The values of substitution energy, change in volume per atom and distance to the site's neighbours in the table come from PET-OMat-S calculations in UPET on 7 gallium-doped crystals.

| crystal | crystal structure | defect | substitution energy (eV) | change in volume (%) | mean distance to neighbours (Å) |
|---|---|---|---|---|---|
| Ti10Si3Ge3 | P-62m | Ga-doped, cell of 32 atoms | 1.0 | 0.56 | 2.775 |
| W2Si3Ge | I4_1md | Ga-doped, cell of 24 atoms | 0.5 | 0.72 | 2.685 |
| ZrTi3Si8 | Amm2 | Ga-doped, cell of 36 atoms | 0.2 | 0.42 | 2.657 |
| CdSnAs2 | I-42d | Ga-doped, cell of 32 atoms | −0.1 | −1.75 | 2.505 |
| Zn7TeSe2S4 | R3m | Ga-doped, cell of 42 atoms | 0.9 | 0.69 | 2.475 |
| Ca2Sn3O8 | C2/m | Ga-doped, cell of 26 atoms | 1.4 | −1.86 | 2.038 |
| MgZn2O3 | P3m1 | Ga-doped, cell of 36 atoms | −0.1 | 0.51 | 1.917 |

We find no clear link between the substitution energy and the distance to the site's neighbours in this set. The energies given are for neutral defects and for exchange of atoms with the pure elements.